Each of the 13 crystals that contain aluminium in the table has its formation energy and volume per atom listed, as calculated with PBEsol in VASP 6.6.1.

```
crystal,formation energy (eV/atom),volume per atom (Å³)
Zr4Al2CO (P-3m1),-1.1081,16.41
AlIn5Sb2As4 (C222),-0.1661,29.26
Al8As5P3 (Amm2),-0.4823,21.96
La3AlO6 (Cmc2_1),-3.4506,15.20
Al4GaSb2P3 (R3m),-0.2809,23.70
YAlO3 (cubic perovskite),-3.3433,9.94
Zn3AlGaN4 (Cc),-0.3678,14.19
Al4In2P5N (Cm),-0.3968,20.05
Sc2AlGa3N6 (Cm),-1.0640,12.16
Hf2AlInO6 (P4/mmm),-2.3302,13.10
Zr4AlSiN2 (P-6m2),-1.2697,15.60
Sc2AlBN4 (P4/mmm),-0.8157,9.56
Al3In3Sb5P (Pm),-0.1070,30.10
```

Al3In3Sb5P tops the table in volume per atom with 30.10 Å³, while Sc2AlBN4 comes last with 9.56 Å³. There is a tendency for the formation energy to be higher in crystals whose volume per atom is larger. An exception appears with La3AlO6 (volume per atom 15.20 Å³, formation energy -3.4506 eV/atom) and Sc2AlBN4 (volume per atom 9.56 Å³, formation energy -0.8157 eV/atom): the crystal with the larger volume per atom, La3AlO6, has the lower formation energy. Zr4Al2CO and Zn3AlGaN4 also go against the tendency. The volume per atom of Zr4Al2CO is larger, at 16.41 Å³ compared with 14.19 Å³ for Zn3AlGaN4, but its formation energy is lower, with -1.1081 eV/atom against -0.3678 eV/atom. Of the crystals in the table, 3 contain antimony. Their mean volume per atom is 27.69 Å³, and that of the others is 14.82 Å³.